The following table contains 13 crystals of three elements. For each, the elastic constant C12, Young's modulus and elastic constant C44 were computed with PET-MAD-S 1.6+D3(BJ) in UPET.

| crystal | structure | C12 (GPa) | Young's modulus (GPa) | C44 (GPa) |
|---|---|---|---|---|
| Al8As5P3 | R3m | 45.77 | 108 | 37.64 |
| Al4GaSb5 | R3m | 34.56 | 68 | 23.50 |
| ScSbI6 | R3 | 7.20 | 19 | 5.28 |
| KLuS2 | R-3m | 25.67 | 84 | 34.07 |
| CdSiAs2 | I-42d | 51.32 | 88 | 46.53 |
| NaBiF4 | R-3m | 51.47 | 62 | 21.69 |
| ScInN2 | R-3m | 113.25 | 299 | 95.52 |
| MgZnSe2 | P-6m2 | 66.30 | 55 | 28.98 |
| TiSnO3 | P4mm | 78.96 | 97 | 31.23 |
| TiSnSe4 | P3m1 | 33.20 | 49 | 7.28 |
| MgSiO3 | R-3 | 141.21 | 339 | 112.12 |
| RbYF4 | R-3m | 54.04 | 72 | 28.82 |
| Mg7Se3S4 | R3m | 44.75 | 50 | 16.12 |

In general, the Young's modulus is higher where the elastic constant C12 is higher, with some exceptions. Not every pair follows the trend, however. MgZnSe2 has a higher elastic constant C12 than Al8As5P3, with 66.30 GPa compared with 45.77 GPa, but its Young's modulus of 55 GPa is lower than the 108 GPa of Al8As5P3. The elastic constant C12 ranges from 7.20 GPa for ScSbI6 to 141.21 GPa for MgSiO3. The 3 crystals that contain magnesium have a mean elastic constant C12 of 84.09 GPa, compared with 49.54 GPa for the remaining ones.